## Crystals of space group Amm2 that contain oxygen, calculated band gaps

Below are the band gaps of 15 crystals of space group Amm2 that contain oxygen. The values come from PBE calculations done in CP2K, not from measurement. The geometries used here come from an earlier relaxation with PBEsol. Keep in mind that the mean atomic mass comes from the formula alone, not from the calculations.

```
crystal,mean atomic mass (u),band gap (eV)
MgHfTiO5,41,3.09
ZrHf2NbO8,56,0.00
NbWO5,51,0.00
BaHf2PbO6,80,3.82
KZr2FeO6,37,0.75
Hf2NbMoO8,56,0.00
SrCaZr2O6,41,3.63
TaNb2VO10,41,1.81
Ti5TaO10,36,0.00
SrTiO3,37,1.93
TiWO5,45,0.00
ZrHf2GeO8,54,2.54
Zr2HfSnO8,51,2.93
BaSrRu2O6,52,0.00
KNb2BiO6,53,0.00
```

Compare ZrHf2GeO8 (mean atomic mass 54 u, band gap 2.54 eV) with KNb2BiO6 (mean atomic mass 53 u, band gap 0.00 eV): close in the first, clearly apart in the second. In this table, the mean atomic mass and the band gap show no clear relation. The 5 crystals that contain niobium have a mean band gap of 0.36 eV, the others one of 1.87 eV.